The volume per atom and band gap of 8 crystals of space group R-3m that contain arsenic were determined by PBE calculations in GPAW and are presented below.

| crystal | volume per atom (Å³) | band gap (eV) |
|---|---|---|
| K4CdAs2 | 39.5 | 0.62 |
| K4HgAs2 | 39.3 | 0.69 |
| K4ZnAs2 | 37.5 | 0.72 |
| Sb3As | 29.6 | 0.00 |
| AlAs | 24.5 | 0.19 |
| CdSnAs2 | 23.4 | 0.00 |
| CaZrAs2 | 23.2 | 0.00 |
| SrAg4As2 | 21.4 | 0.00 |

A larger volume per atom is, for the most part, accompanied by a larger band gap. A counterexample is given by K4CdAs2 and K4ZnAs2. With a volume per atom of 39.5 Å³, K4CdAs2 exceeds K4ZnAs2 (37.5 Å³) in this respect, but its band gap, 0.62 eV, is smaller than the 0.72 eV found for K4ZnAs2.

The densities given here may be slightly too low, since PBE usually yields volumes a little larger than measured.